The following table collects density and mean nearest-neighbour distance for 13 crystals that contain oxygen. These are calculated values, obtained with PET-OMat-S using UPET. Unlike the other columns, the mean atomic mass does not come from the calculations but from the formula of each crystal.

```
crystal,structure,density (g/cm³),mean atomic mass (u),mean nearest-neighbour distance (Å)
LiH2BrO,Cmcm,2.70,21.0,1.482
NaNbH3O,P-1,3.15,22.5,1.967
NaMnO2,P-1,4.03,27.5,2.071
CrAl3O6,R3,4.16,22.9,1.889
K2MgHfO4,C2/m,5.14,43.1,2.266
BaSrTi2O6,P4mm,5.35,41.7,2.082
Zr3SnO8,Amm2,6.15,43.4,2.059
ZnNi3O4,Pm-3n,6.40,38.2,1.967
La2TiZnO6,P4/mmm,6.49,48.7,2.096
Ti2SnPbO6,P4/mmm,6.92,51.8,2.140
Ba2ZnOsO6,Fm-3m,7.54,62.6,2.163
LaTaO4,P-4m2,8.35,64.0,2.171
HfPbSO2,P4/mmm,8.45,89.9,2.341
```

The density of HfPbSO2, 8.45 g/cm³, is the highest in the table, while that of LiH2BrO, 2.70 g/cm³, is the lowest. There is a tendency in the table for the mean atomic mass to be higher where the density is higher.

The tendency is not without exceptions. Compare ZnNi3O4 with K2MgHfO4: the density of ZnNi3O4, 6.40 g/cm³, is higher than the 5.14 g/cm³ of K2MgHfO4, and yet the mean atomic mass of ZnNi3O4, 38.2 u, is lower than that of K2MgHfO4, 43.1 u. K2MgHfO4 has heavier atoms than ZnNi3O4, yet it is less dense. This follows from the room its atoms occupy, 13.93 Å³ per atom against 9.90 Å³, since density is the mean atomic mass divided by the volume per atom.